## Calculated density of states near the Fermi level, density and volume per atom for crystals of space group Imm2

Table of density of states near the Fermi level, density and volume per atom, calculated with PBEsol in VASP 6.6.1, covering 16 crystals of space group Imm2. The mean atomic mass needs no calculation beyond the formula.

| crystal | DOS within 0.2 eV of the Fermi level (states/eV per atom) | density (g/cm³) | mean atomic mass (u) | volume per atom (Å³) |
|---|---|---|---|---|
| Si9C | 0.0 | 2.48 | 26.48 | 17.700 |
| TiAl2Cu | 0.9 | 4.69 | 41.34 | 14.639 |
| ZnSn2SeS2 | 0.2 | 4.71 | 74.32 | 26.187 |
| SiGeSn | 0.1 | 4.82 | 73.14 | 25.179 |
| Al2Ga3Sb4N | 0.1 | 5.26 | 76.42 | 24.106 |
| BaCaNb2O6 | 0.3 | 5.78 | 45.92 | 13.194 |
| Cu2SnTe3 | 0.1 | 6.21 | 104.77 | 28.022 |
| InB2Sb3 | 0.1 | 6.21 | 83.62 | 22.352 |
| TiTaVSi3 | 0.7 | 6.46 | 60.67 | 15.588 |
| Zr2HfNb2C2N3 | 0.3 | 8.87 | 61.28 | 11.478 |
| Zr2HfCN2 | 0.3 | 9.28 | 66.83 | 11.962 |
| CoNiCu | 1.2 | 9.37 | 60.39 | 10.698 |
| ZrTa2W2C5 | 0.4 | 13.36 | 88.09 | 10.950 |
| TaAg2W | 1.0 | 14.22 | 145.13 | 16.952 |
| HfTa2W2C5 | 0.4 | 14.80 | 96.81 | 10.863 |
| CoPt | 1.1 | 16.31 | 127.01 | 12.932 |

Range of volume per atom: from 10.698 Å³ for CoNiCu up to 28.022 Å³ for Cu2SnTe3. In crystals whose density of states near the Fermi level is higher, the volume per atom is mostly smaller. Compare TaAg2W with Zr2HfNb2C2N3: TaAg2W has the higher density of states near the Fermi level (1.0 states/eV per atom against 0.3 states/eV per atom) but the larger volume per atom (16.952 Å³ against 11.478 Å³). Mean volume per atom: 26.463 Å³ for the 3 crystals that contain tin, 14.878 Å³ for the rest. Not all of these crystals need be possible to make. The calculations do not settle that, and some exist only on paper.